For 6 crystals of space group Pm that contain nitrogen, we calculated the minimum direct gap and effective electron mass with optB88-vdW as implemented in SIESTA. The crystal structures had been relaxed beforehand with a different method, PBE. Unlike the other columns, the mean atomic mass was not calculated but taken from the formula.

```
crystal     mean atomic mass (u)  minimum direct gap (eV)  electron mass (mₑ)
Ga2InBN4                    40.1                    1.296               0.181
Si2GeSn3N8                  42.6                    1.117               0.233
ScGa2BN4                    31.4                    2.304               0.268
AlGa2BN4                    29.2                    2.936               0.290
Si3Ge2SnN8                  32.9                    2.412               0.355
Ga2BAsN4                    35.2                    1.673               0.419
```

Crystals with a larger minimum direct gap tend to have a lower mean atomic mass. The tendency does not hold for Si3Ge2SnN8 and ScGa2BN4. Although Si3Ge2SnN8 has a larger minimum direct gap, 2.412 eV compared with 2.304 eV, its mean atomic mass of 32.9 u is higher than the 31.4 u of ScGa2BN4. The minimum direct gap is largest for AlGa2BN4 and smallest for Si2GeSn3N8.